### Table of surface energy and mean nearest-neighbour distance for films that contain indium

Each row is one of 7 films that contain indium. The columns hold surface energy and mean nearest-neighbour distance. The values come from MACE-MPA-0 calculations run in MACE.

| crystal | crystal structure | film | surface energy (J/m²) | mean nearest-neighbour distance (Å) |
|---|---|---|---|---|
| ScInO3(11-20) | R3c | 10.8 Å | 1.3 | 2.0715 |
| InN(11-20) | wurtzite | 3.5 Å | 1.0 | 2.0834 |
| In2CO(11-20) | R3m | 7.4 Å | 0.9 | 2.1366 |
| YInN2(110) | P4/mmm | 4.8 Å | 0.8 | 2.2877 |
| ZrInCuBi(100) | P4/nmm | 6.3 Å | 0.7 | 2.7996 |
| SrIn2SbP(11-20) | P6_3mc | 8.8 Å | 0.5 | 2.7670 |
| AlInTeC(11-20) | R3m | 7.1 Å | 0.5 | 2.2492 |

The surface energies mostly run against the mean nearest-neighbour distances. A crystal with a larger mean nearest-neighbour distance usually has a lower surface energy. Compare ZrInCuBi(100) with AlInTeC(11-20). The mean nearest-neighbour distance of ZrInCuBi(100), 2.7996 Å, is larger than the 2.2492 Å of AlInTeC(11-20). The surface energy of ZrInCuBi(100), 0.7 J/m², is higher than the 0.5 J/m² of AlInTeC(11-20). This goes against the tendency.